This table gives calculated values of density of states near the Fermi level and degree of spin polarisation near the Fermi level for 10 crystals of space group P4/mmm. The calculations were done with PBE in Quantum ESPRESSO. A separate method, PBEsol, was used to relax the crystal structures before these calculations were run. The mean atomic mass in the table is not a result of the calculations. It follows directly from the chemical formula.

```
crystal    DOS within 0.2 eV of the Fermi level (states/eV per atom)  mean atomic mass (u)  degree of spin polarisation (%)
La2MnSiO6                                                      0.213                  45.7                               68
FeNiPt2                                                        0.789                 126.2                               54
La2FeSiO6                                                      0.214                  45.8                               50
Mn3NiAs                                                        0.776                  59.7                               48
Mn2ZnNi                                                        0.676                  58.5                               46
Co5Si3Ge2                                                      0.614                  52.4                               25
In2CoCu                                                        0.387                  88.0                               16
KLaRu2O6                                                       0.674                  47.6                                9
Ti2CoMo                                                        0.939                  62.7                                5
La2NiSnO6                                                      0.151                  55.1                                4
```

If you compare the mean atomic mass with the degree of spin polarisation near the Fermi level, you will not find any clear pattern here.